Computed band gap on the k-point mesh, maximum atomic spin moment and formation energy of crystals of four elements

We run PBE+U calculations in VASP 6.6.1 on 11 crystals of four elements and collect their band gap on the k-point mesh, maximum atomic spin moment and formation energy in the table below. A gap below 0.1 eV counts as zero. A calculation like this does not settle whether all these crystals can be made. Some of them exist only on paper.

| crystal | structure | gap on the k-point mesh (eV) | max. spin moment of an atom (μB) | formation energy (eV/atom) |
|---|---|---|---|---|
| Rb2NaFe2F7 | I4/mmm | 3.03 | 3.8 | −2.78 |
| Cs2Co2Si2O7 | Pnn2 | 2.66 | 2.7 | −2.37 |
| Rb2MnCo3F12 | R-3m | 0.29 | 3.3 | −2.60 |
| CsFeBO3 | P2_12_12_1 | 3.40 | 3.7 | −2.23 |
| MnBiO2F2 | C2/c | 1.03 | 3.9 | −2.29 |
| Li3MgV8O16 | Cm | 0.80 | 1.9 | −2.55 |
| EuAl2NiPt8 | I4_1/amd | 0.00 | 6.7 | −0.60 |
| RbSrVO4 | P2_12_12_1 | 3.87 | 0.0 | −2.77 |
| ZnCr3Co2O8 | R-3m | 0.00 | 2.9 | −1.94 |
| CrAg4SnO6 | P6_322 | 0.00 | 3.0 | −1.21 |
| GdV6Sn4Pb2 | P6/mmm | 0.00 | 6.9 | −0.07 |

Of all these crystals, Rb2NaFe2F7 shows the lowest formation energy at −2.78 eV/atom, while GdV6Sn4Pb2 reaches −0.07 eV/atom, the highest formation energy here. When the formation energy goes up, the band gap on the k-point mesh mostly goes down. CsFeBO3 breaks this: its formation energy is −2.23 eV/atom against −2.60 eV/atom for Rb2MnCo3F12, so it has the higher formation energy, yet its band gap on the k-point mesh of 3.40 eV is larger than the 0.29 eV of Rb2MnCo3F12. The 3 crystals that contain rubidium have a mean formation energy of −2.72 eV/atom, and the others have one of −1.66 eV/atom.